Computed minimum direct gap, effective electron mass and effective hole mass for a set of crystals of four elements

This table shows the minimum direct gap, effective electron mass and effective hole mass of 6 crystals of four elements. None of the values is measured: all were calculated in GPAW with RPBE+D3. These calculations start from structures that had been relaxed with PBE+D3(BJ), not with the method used for the values themselves.

| crystal | minimum direct gap (eV) | electron mass (mₑ) | hole mass (mₑ) |
|---|---|---|---|
| BiSbI3Cl3 (P3) | 2.259 | 0.5 | 1.9 |
| GaSbI3Cl3 (P3) | 1.958 | 0.8 | 1.1 |
| Ga4In4Se5S3 (P3m1) | 0.691 | 0.1 | 0.3 |
| GaBAsN (P-6m2) | 0.667 | 0.2 | 0.2 |
| AlBAsN (P-6m2) | 0.619 | 0.2 | 0.2 |
| Ga2In2TeSe3 (P3m1) | 0.346 | 0.1 | 0.1 |

Among the crystals in the table, BiSbI3Cl3 has the largest minimum direct gap (2.259 eV), and Ga2In2TeSe3 has the smallest minimum direct gap (0.346 eV). If we compare the effective hole mass with the minimum direct gap, we see a general tendency for a larger effective hole mass to come with a larger minimum direct gap.